For 12 crystals that contain silicon, I computed the density and formation energy with CP2K at the PBE level, and the results are collected in the following table.

| crystal | density (g/cm³) | formation energy (eV/atom) |
|---|---|---|
| SrAl2Si2 (P-3m1) | 2.888 | -0.295 |
| SnSiO4 (C222_1) | 3.416 | -1.874 |
| Si2GeSn (P2_1/m) | 4.112 | 0.115 |
| V2CoNiSi8 (R3m) | 4.358 | -0.222 |
| Ti2MoSi5Ge (Cm) | 5.194 | -0.354 |
| TiNbSiGe (Pmm2) | 6.211 | -0.396 |
| LaZrFe4Si4 (C2/m) | 6.268 | -0.519 |
| Nb2Mo2Si5Ge3 (Amm2) | 6.806 | -0.307 |
| Ni4SiGe (R-3m) | 7.044 | -0.250 |
| Pd2SiGe (Pmn2_1) | 8.139 | -0.465 |
| Ni3PtSi2Ge2 (Pm) | 8.568 | -0.415 |
| HfWSi4 (P2/c) | 8.811 | -0.345 |

Sorting the crystals by density does not bring their formation energies into any recognizable pattern. At 0.115 eV/atom, the formation energy of Si2GeSn is the highest in the set. The lowest formation energy belongs to SnSiO4, with -1.874 eV/atom.